For 6 crystals that contain phosphorus, the density, maximum atomic spin moment and mean nearest-neighbour distance below were computed with AM05 using SIESTA 5.4.2.

```
crystal,density (g/cm³),max. spin moment of an atom (μB),mean nearest-neighbour distance (Å)
CaCoNiP2 (I-4m2),5.328,0.39,2.38
V2Sb2P3Cl3 (Pmm2),4.102,1.86,2.39
MnCrP8 (C2),4.039,0.79,2.22
Mn2P2O7 (C2/m),3.768,4.59,1.65
FePO3 (R3m),3.569,3.69,1.73
VPO3 (R3m),3.467,1.65,1.75
```

Crystals with a larger maximum atomic spin moment mostly have a smaller mean nearest-neighbour distance. The trend fails for V2Sb2P3Cl3 against MnCrP8. With the larger maximum atomic spin moment (1.86 μB against 0.79 μB), V2Sb2P3Cl3 has the larger mean nearest-neighbour distance (2.39 Å against 2.22 Å).

The largest maximum atomic spin moment belongs to Mn2P2O7 (4.59 μB), the smallest to CaCoNiP2 (0.39 μB). The 3 crystals that contain oxygen average 3.31 μB in maximum atomic spin moment, the others 1.01 μB.